**Results for crystals of space group R3m that contain phosphorus: band gaps**

Below are 10 crystals of space group R3m that contain phosphorus with their band gaps. The values come from calculations with WC, run in SIESTA 5.4.2. All calculations start from structures relaxed with r2SCAN. The mean atomic mass needs no calculation. The formula alone fixes it. WC usually gives band gaps smaller than the measured ones.

| crystal | band gap (eV) | mean atomic mass (u) |
|---|---|---|
| In5As4P | 0.000 | 90.5 |
| AlIn3As2P2 | 0.464 | 72.9 |
| TlSiP | 0.000 | 87.8 |
| AlGa3As2P2 | 1.176 | 56.0 |
| Ga2In2AsP3 | 0.268 | 67.1 |
| ZnIn4P4S | 0.575 | 68.1 |
| In5SbAsP3 | 0.000 | 86.4 |
| GaSiP | 0.936 | 42.9 |
| AlSiP | 1.016 | 28.7 |
| GaIn3P4 | 0.528 | 67.3 |

The 3 crystals that contain aluminium have a mean band gap of 0.885 eV. The rest average 0.330 eV. A higher mean atomic mass goes with a smaller band gap in most cases here. This does not hold for ZnIn4P4S and Ga2In2AsP3. ZnIn4P4S has the higher mean atomic mass of the two, 68.1 u against 67.1 u. Its band gap of 0.575 eV is larger than the 0.268 eV of Ga2In2AsP3.